Here are calculated values for 7 crystals that contain iodine, covering transverse speed of sound, density and Poisson's ratio, obtained with PET-OMAD-S using UPET.

```
crystal                    transverse speed of sound (km/s)  density (g/cm³)  Poisson's ratio
Li4HI3 (Pm-3m)                                         2.00              3.6            0.239
NaLi3I4 (Pm-3m)                                        1.76              4.1            0.240
KLi3I4 (Pm-3m)                                         1.63              3.8            0.267
RbGeI3 (cubic perovskite)                              1.63              4.6            0.246
RbLi3I4 (Pm-3m)                                        1.54              3.8            0.286
K3LiI4 (Pm-3m)                                         1.39              3.3            0.297
Cs4GeSnICl11 (Cm)                                      1.30              3.6            0.256
```

The transverse speed of sound is highest for Li4HI3, at 2.00 km/s, and lowest for Cs4GeSnICl11, at 1.30 km/s. Crystals with a higher transverse speed of sound tend to have a lower Poisson's ratio, though the trend is not strict. This does not hold for RbLi3I4 and Cs4GeSnICl11: the transverse speed of sound of RbLi3I4 is higher (1.54 km/s compared with 1.30 km/s), but its Poisson's ratio is higher, 0.286 against 0.256.